### Calculated density of states near the Fermi level and maximum shift of a host atom of tantalum interstitials

The table below lists the density of states near the Fermi level and maximum shift of a host atom of 7 tantalum interstitials, which we calculate with PBEsol in the unnamed code.

| crystal | crystal structure | defect | DOS within 0.4 eV of the Fermi level (states/eV per atom) | max. shift of a host atom (Å) |
|---|---|---|---|---|
| Ba2NaTa3O9 | P-3m1 | Ta interstitial, cell of 31 atoms | 0.232 | 1.00 |
| TaNbSi2C4 | P3m1 | Ta interstitial, cell of 33 atoms | 0.298 | 1.57 |
| BaTa3O6 | R3m | Ta interstitial, cell of 31 atoms | 0.311 | 1.07 |
| TaPbS2 | P6_3/mmc | Ta interstitial, cell of 33 atoms | 0.330 | 0.95 |
| TaNbP2 | Cm | Ta interstitial, cell of 37 atoms | 0.330 | 1.61 |
| Ta2Nb2C3 | R3m | Ta interstitial, cell of 29 atoms | 0.386 | 2.18 |
| TiTaC | Imma | Ta interstitial, cell of 25 atoms | 0.565 | 0.73 |

Across the table, density of states near the Fermi level and maximum shift of a host atom vary without a clear pattern between them. A mean density of states near the Fermi level of 0.416 states/eV per atom holds for the 3 crystals that contain carbon, against 0.301 states/eV per atom for the remaining ones.